For 7 crystals of space group I-4m2 I calculated the formation energy, lattice parameter a, isotopically pure lattice thermal conductivity at 300 K and minimum optical phonon frequency with r2SCAN, using VASP 6.6.1. The results are in the table.

| crystal | formation energy (eV/atom) | a (Å) | lattice thermal conductivity at 300 K, single isotopes (W/(m K)) | min. optical phonon at Γ (cm⁻¹) |
|---|---|---|---|---|
| NbAlO4 | -3.0651 | 3.803 | 15.3 | 177.72 |
| NbGaO4 | -2.5365 | 3.826 | 7.7 | 124.90 |
| NbInO4 | -2.4678 | 3.891 | 4.1 | 46.21 |
| Ga2InAsP2 | -0.4309 | 4.002 | 35.9 | 72.60 |
| Ga2InSb2As | -0.2494 | 4.327 | 11.2 | 41.15 |
| In3SbP2 | -0.2823 | 4.330 | 15.8 | 46.18 |
| Cd3TeS2 | -0.6869 | 4.343 | 5.0 | 38.30 |

The minimum optical phonon frequency ranged from 38.30 cm⁻¹ for Cd3TeS2 up to 177.72 cm⁻¹ for NbAlO4. Crystals with a higher minimum optical phonon frequency mostly had a smaller lattice parameter a. Ga2InAsP2 and NbInO4 did not fit this. The minimum optical phonon frequency of Ga2InAsP2 was higher (72.60 cm⁻¹ against 46.21 cm⁻¹), but its lattice parameter a was larger, 4.002 Å against 3.891 Å.